For 15 crystals of space group P-6m2 that contain tellurium, the table reports the lattice parameter a and formation energy, computed at the PBE+D3(BJ) level in VASP.

| crystal | a (Å) | formation energy (eV/atom) |
|---|---|---|
| InAuTe2 | 4.681 | 0.1106 |
| AlAuTe2 | 4.538 | 0.1658 |
| ZnSnTe2 | 4.268 | -0.0925 |
| GaTlTe2 | 4.240 | -0.1342 |
| SnTeSe | 3.978 | -0.1040 |
| YTaTe2Se2 | 3.842 | -0.7211 |
| TaAlTe4 | 3.718 | -0.1790 |
| AlAsTe2Se2 | 3.644 | -0.1316 |
| ScVTe4 | 3.605 | -0.5079 |
| ReMoTe4 | 3.537 | -0.0274 |
| TiTeSe | 3.533 | -0.7673 |
| W2Te3Se | 3.441 | -0.1686 |
| WTeSe | 3.385 | -0.2834 |
| TaRe3Te2S6 | 3.280 | -0.4259 |
| VWTe2S2 | 3.268 | -0.5439 |

InAuTe2 shows the largest lattice parameter a in the set, 4.681 Å, while VWTe2S2 shows the smallest, 3.268 Å. A higher formation energy goes, for most of the crystals, with a larger lattice parameter a.

The tendency does not hold for W2Te3Se and YTaTe2Se2. Although the formation energy of W2Te3Se is higher (-0.1686 eV/atom compared with -0.7211 eV/atom), its lattice parameter a, 3.441 Å, is smaller than that of YTaTe2Se2, 3.842 Å. For the 3 crystals that contain tungsten, the lattice parameter a averages 3.365 Å. The other crystals average 3.905 Å.

Users should be aware that some crystals in this set exist only on paper, and that calculations of this kind do not show whether every crystal can be made.